# Calculated net spin moments per atom for crystals with the Heusler structure

For this comparison I took 10 crystals with the Heusler structure and calculated their net spin moments per atom with r2SCAN, using VASP 6.6.1. I used crystal structures that had already been relaxed with PBEsol. No calculation lies behind the mean atomic mass. The formula fixes it.

```
crystal  mean atomic mass (u)  net moment per atom (μB)
Fe2CoRh                    68                      2.28
Hf2MnCo                   118                      0.10
GaFe2Ru                    71                      1.63
VCo2Ge                     60                      0.75
MnCo2Sb                    74                      1.50
Ni2ReSn                   106                      0.49
MnCo2Ge                    61                      1.25
MnGaFe2                    59                      0.79
MnGaCo2                    61                      1.08
TiFeCo2                    55                      1.41
```

Here the net spin moment per atom and the mean atomic mass appear to go their own ways. If I separate the 4 crystals that contain iron from the others, their mean net spin moment per atom comes to 1.53 μB, compared with 0.86 μB.